Table of volume per atom and band gap for crystals of space group Cm

For 12 crystals of space group Cm, the volume per atom and band gap were calculated with r2SCAN using VASP, and the results are given below.

| crystal | volume per atom (Å³) | band gap (eV) |
|---|---|---|
| Sc3AlGaN5 | 10.5 | 1.223 |
| Mg5CdTe6 | 34.0 | 2.577 |
| Al2Ga2InAs5 | 23.8 | 1.277 |
| Ga3In2SbAs4 | 26.1 | 0.288 |
| SiGe4C | 18.9 | 0.000 |
| GeSnSb2Te4Se | 32.4 | 0.000 |
| Si6Ge5C | 19.0 | 0.350 |
| TaNb3AsP3 | 16.3 | 0.000 |
| AlGa3Sb2N2 | 18.7 | 0.000 |
| Ta2Nb4S15 | 23.2 | 0.480 |
| HfTiCN | 11.0 | 0.000 |
| Al3Ga4P3N4 | 14.4 | 0.709 |

Within this table, the band gap does not follow the volume per atom in any clear way.